This table holds calculated values of minimum direct gaps for 10 crystals that contain indium. The calculations used optB88-vdW and were run in Quantum ESPRESSO. The crystal structures had been relaxed with PBE before these calculations. The mean atomic mass column is computed from the chemical formula alone.

```
crystal,structure,mean atomic mass (u),minimum direct gap (eV)
Sc3InN4,P4/mmm,38,0.43
GaInO3,R3c,47,1.51
ScInN2,P3m1,47,1.52
YSc2In2N5,R3m,48,1.77
Y3Sc2In3N8,Pm,51,1.35
AlInP2,R3m,51,1.34
LaSc2In2N5,R3m,53,1.31
In2O3,Ia-3,56,0.89
In2O3,R-3c,56,1.05
CsInCl2,Cmcm,80,1.96
```

The minimum direct gap and the mean atomic mass show no clear relation in this table. The minimum direct gap is largest for CsInCl2 at 1.96 eV and smallest for Sc3InN4 at 0.43 eV.